Crystals that contain bismuth: calculated birefringence, formation energy, static permittivity and minimum direct gap

We calculated the birefringence, formation energy, static permittivity and minimum direct gap of 7 crystals that contain bismuth with r2SCAN in the unnamed code. The results are collected in the table below.

```
crystal,"birefringence, extraordinary less ordinary index",formation energy (eV/atom),static relative permittivity,minimum direct gap (eV)
CaBiAsO6 (P312),-0.32,-1.675,11.3,2.413
AlBiO3 (R3c),-0.06,-2.264,47.4,3.529
BaBiAsO6 (P312),-0.28,-1.681,11.6,2.301
NaTi2BiO6 (R3),-0.22,-2.645,78.7,3.187
Sr2ScBiO6 (R-3),-0.02,-2.674,33.5,2.715
SrBiAsO6 (P312),-0.32,-1.686,11.0,2.339
SrBi2O6 (P-31m),-0.32,-1.493,10.8,2.015
```

The static permittivity is highest for NaTi2BiO6, at 78.7, and lowest for SrBi2O6, at 10.8. As a rule of thumb for this table, the higher the static permittivity, the larger the minimum direct gap. Not every pair of crystals follows it. Compare BaBiAsO6 and CaBiAsO6. BaBiAsO6 has the higher static permittivity, 11.6 against 11.3. Its minimum direct gap, however, is smaller: 2.301 eV against 2.413 eV. Consider the series CaBiAsO6 11.3, SrBiAsO6 11.0, BaBiAsO6 11.6. One element is replaced by the next one down the same group, but the static permittivity does not change in one direction only. Averaged over the 3 crystals that contain arsenic, the static permittivity is 11.3. Averaged over the rest, it is 42.6.